We begin with a table of 6 films that contain lead, giving the ionisation energy and minimum direct gap of each as calculated with WC in the program SIESTA 5.4.2. Before these calculations were made, each structure was relaxed using PBE.

| crystal | crystal structure | film | ionisation energy (eV) | minimum direct gap (eV) |
|---|---|---|---|---|
| CsPbI3(010) | Pnma | 7.3 Å | 6.0 | 2.80 |
| Pb3SeS2(100) | Imm2 | 4.3 Å | 4.9 | 1.79 |
| PbSe(110) | rock salt | 8.8 Å | 4.6 | 1.20 |
| Sn2Pb3SeS4(11-20) | R3m | 4.2 Å | 4.6 | 1.48 |
| K2SiPbTe4(010) | C2/m | 8.4 Å | 4.3 | 1.37 |
| BaPbSeS(11-20) | R3m | 6.8 Å | 3.8 | 1.18 |

At one end of the range of minimum direct gaps stands CsPbI3(010), with 2.80 eV. At the other end is BaPbSeS(11-20), with 1.18 eV. The ionisation energy and the minimum direct gap broadly rise together: the crystals with a higher ionisation energy are, for the most part, those with a larger minimum direct gap. This does not hold for every pair. Although the ionisation energy of PbSe(110) (4.6 eV) is higher than that of K2SiPbTe4(010) (4.3 eV), the minimum direct gap of PbSe(110) is smaller: 1.20 eV against 1.37 eV.